## Results for films with (0001) faces that contain oxygen, mean nearest-neighbour distance and surface energy

This table covers 10 films with (0001) faces that contain oxygen. For each, the mean nearest-neighbour distance and surface energy were computed with PET-MAD-S 1.6. UPET was used.

```
crystal       crystal structure    film  mean nearest-neighbour distance (Å)  surface energy (J/m²)
SiO2(0001)               P3_121   9.1 Å                                 1.58                   2.54
Y2O3(0001)                 R-3c   5.1 Å                                 2.11                   1.55
In2O3(0001)                R-3c  14.6 Å                                 2.09                   1.40
Ga2O3(0001)                R-3c   9.1 Å                                 1.87                   1.21
Mo2P2O(0001)               R-3m   6.2 Å                                 2.06                   1.17
MgGeO3(0001)                R-3   9.3 Å                                 1.89                   1.13
GeO2(0001)               P3_221   7.7 Å                                 1.75                   1.00
SnO2(0001)               P3_121   6.3 Å                                 1.97                   0.92
La2O3(0001)               P-3m1   5.9 Å                                 2.42                   0.83
CO2(0001)                P3_221   6.1 Å                                 1.31                  -0.88
```

The surface energy and the mean nearest-neighbour distance are not related in any clear way here.